The rows hold 15 crystals of space group P-4m2. Their elastic constant C13, electron mean free path at 300 K, elastic constant C12 and elastic constant C33 are calculated values, obtained with PBEsol in the unnamed plane-wave code.

| crystal | C13 (GPa) | electron mean free path at 300 K (nm) | C12 (GPa) | C33 (GPa) |
|---|---|---|---|---|
| Ti2Al2Cu2PtIr | 177 | 1.9 | 92 | 209.3 |
| Al2RuMo5 | 131 | 6.0 | 141 | 475.9 |
| Ti2Al2NiCu2Pt | 162 | 3.8 | 74 | 199.4 |
| Zr2GaSb3 | 57 | 8.8 | 66 | 197.9 |
| VAl2Mo5 | 125 | 8.7 | 123 | 434.1 |
| TaNbC2 | 182 | 5.5 | 169 | 318.0 |
| In2Ni2SnSb | 63 | 11.3 | 81 | 151.8 |
| Zr2AlSb3 | 57 | 8.7 | 69 | 189.3 |
| Al2WMo5 | 128 | 7.3 | 134 | 476.7 |
| Al2W5Mo | 136 | 6.1 | 128 | 512.1 |
| TaAl2W5 | 130 | 8.0 | 127 | 495.2 |
| In2Cu2SnSb | 51 | 12.4 | 75 | 108.3 |
| Ti2Al2Cu2PtRh | 168 | 2.1 | 93 | 203.2 |
| TiAl2W5 | 127 | 3.7 | 117 | 452.8 |
| Ti2Al2Cu2PdPt | 162 | 2.9 | 79 | 187.4 |

No crystal in the table exceeds In2Cu2SnSb in electron mean free path at 300 K, at 12.4 nm. None falls below Ti2Al2Cu2PtIr, at 1.9 nm. Sort the rows by electron mean free path at 300 K, and the elastic constant C13 mostly falls. Al2W5Mo breaks the tendency. With 6.1 nm, its electron mean free path at 300 K is longer than the 3.7 nm of TiAl2W5. Its elastic constant C13 of 136 GPa is higher than the 127 GPa of TiAl2W5. A further exception: TaNbC2 has a longer electron mean free path at 300 K than Ti2Al2Cu2PdPt (5.5 nm vs. 2.9 nm), but its elastic constant C13 is higher (182 GPa vs. 162 GPa). Zr2GaSb3 and VAl2Mo5 have nearly the same electron mean free path at 300 K, 8.8 nm and 8.7 nm. Their elastic constant C13 differs clearly, 57 GPa against 125 GPa.